For 8 crystals of space group Pna2_1, the band gaps were calculated in Quantum ESPRESSO 7.5 with PBEsol. The results are tabulated here. All structures had been relaxed with PBE prior to the calculations. The mean atomic mass is not a calculated result. It follows from the formula. Expect band gaps from PBEsol to be smaller than measured gaps as a rule.

| crystal | band gap (eV) | mean atomic mass (u) |
|---|---|---|
| MgSiAs2 | 1.313 | 50.56 |
| MgGeN2 | 2.586 | 31.24 |
| ZnGeN2 | 1.641 | 41.51 |
| InAlN2 | 1.435 | 42.45 |
| BeSiN2 | 4.966 | 16.28 |
| SiO2 | 5.614 | 20.03 |
| ZnSiN2 | 3.158 | 30.37 |
| RbAlO2 | 3.612 | 36.11 |

Of all entries, SiO2 shows the largest band gap (5.614 eV) and MgSiAs2 the smallest band gap (1.313 eV). In most cases, the mean atomic mass is lower where the band gap is larger. Compare SiO2 and BeSiN2: band gap 5.614 eV against 4.966 eV, mean atomic mass 20.03 u against 16.28 u. Despite the larger band gap, SiO2 has the higher mean atomic mass. The 4 crystals that contain silicon have a mean band gap of 3.763 eV, the others one of 2.319 eV.